### Crystals that contain oxygen: maximum atomic spin moments

VASP 6.6.1 calculations with r2SCAN gave the maximum atomic spin moments of the 12 crystals that contain oxygen tabulated below. The structures used here are those relaxed with PBE+U. Mean atomic mass is derived from composition and is not a calculated result.

```
crystal	mean atomic mass (u)	max. spin moment of an atom (μB)
Co2AgBiO4 (P4/nmm)	62	2.55
Rb3Fe2O4 (Fdd2)	48	3.94
Ni2Sn3O8 (C2)	46	1.64
Cr3PbO7 (P2_1/m)	43	2.41
Nb2Co2Ni2O9 (P-3c1)	38	2.64
Li2Ni3ReO8 (R-3m)	36	1.39
Mn3Cu3O8 (R-3m)	35	3.31
SrMn4O8 (R-3m)	33	4.28
SrNi2Si2O8 (P-3m1)	30	2.02
Na3Cr2CoO6 (C2/m)	27	2.85
CsNi2P6O18 (C2/m)	27	1.97
Na13LiMn2O9 (P3)	22	4.38
```

Knowing the maximum atomic spin moment says little here about the mean atomic mass. The largest maximum atomic spin moment belongs to Na13LiMn2O9 (4.38 μB), the smallest maximum atomic spin moment to Li2Ni3ReO8 (1.39 μB). The maximum atomic spin moment averages 3.99 μB among the 3 crystals that contain manganese and 2.38 μB among the others.